We consider 12 point defects in crystals that contain indium. Their change in volume per atom, maximum gap near the Fermi level and distance to the site's neighbours were computed in the unnamed code at the r2SCAN+D3(BJ) level and are listed below.

| crystal | crystal structure | defect | change in volume (%) | max. gap near the Fermi level (eV) | mean distance to neighbours (Å) |
|---|---|---|---|---|---|
| InTe | R3m | P-doped, cell of 28 atoms | -2.8 | 0.54 | 2.528 |
| InSiTe3 | P-31m | P-doped, cell of 30 atoms | -2.2 | 0.63 | 2.214 |
| InSe | P-6m2 | 6.25% Re | -1.3 | 0.34 | 2.459 |
| Ga3InTe2Se2 | P3m1 | Si-doped, cell of 32 atoms | -1.3 | 0.63 | 2.383 |
| GaIn3TeSe3 | P3m1 | 8.33% Si | -0.7 | 0.40 | 2.421 |
| Sc7InN8 | C2/m | Hf-doped, cell of 48 atoms | 0.1 | 0.73 | 2.207 |
| InCuTe2 | I-42d | Br-doped, cell of 32 atoms | 0.6 | 0.25 | 2.781 |
| MgInAg2F7 | Imma | Tl-doped, cell of 44 atoms | 0.7 | 1.44 | 2.171 |
| In2Si2O7 | C2/m | Zr-doped, cell of 44 atoms | 1.1 | 3.64 | 2.112 |
| ScAlIn2O6 | P-6m2 | F-doped, cell of 30 atoms | 2.5 | 2.75 | 2.107 |
| AlGa2InO6 | R3 | Sn-doped, cell of 40 atoms | 2.9 | 3.02 | 2.127 |
| InCuO2 | R-3m | 6.25% S | 3.4 | 0.70 | 1.984 |

Among these crystals, the distance to the site's neighbours of Br-doped InCuTe2 is largest, namely 2.781 Å. That of InCuO2 with 6.25% S is smallest, namely 1.984 Å. On the whole, the distance to the site's neighbours is smaller where the maximum gap near the Fermi level is larger. This is a tendency, not a law. Sn-doped AlGa2InO6 is an exception. Its maximum gap near the Fermi level is larger than that of InCuO2 with 6.25% S (3.02 eV against 0.70 eV). Yet its distance to the site's neighbours, 2.127 Å, is larger than that of InCuO2 with 6.25% S, 1.984 Å. Consider the 4 crystals that contain oxygen. Their mean distance to the site's neighbours is 2.083 Å. The remaining crystals average 2.396 Å.